### Calculated values of band gaps for crystals that contain tin

We calculated the band gaps of 8 crystals that contain tin with LDA in GPAW 26.7.0. The table reports the results. The crystal structures had been relaxed beforehand with a different method, rVV10. Unlike the other columns, the mean atomic mass requires no calculation beyond the formula.

```
crystal,structure,band gap (eV),mean atomic mass (u)
GeSnBi4Te8,C2/m,0.368,146.29
WSnSe2S2,P3m1,0.000,87.44
W2Sn2TeSeS6,P3m1,0.000,83.67
WSnSeS3,P3m1,0.000,79.62
Nb2Sn2TeSeS6,P3m1,0.000,68.51
SnO,P4/nmm,0.409,67.35
SnS2,CdI2 type,0.894,60.94
GeSnF4,P2_1,3.598,44.56
```

As a rule, a higher mean atomic mass goes with a smaller band gap, though the rule need not hold for every pair. One exception is GeSnBi4Te8. Its mean atomic mass of 146.29 u exceeds the 79.62 u of WSnSeS3, but its band gap (0.368 eV) is larger than that of WSnSeS3 (0.000 eV). Of the crystals in the table, 4 contain selenium. Their band gap averages 0.000 eV, against 1.317 eV for the others.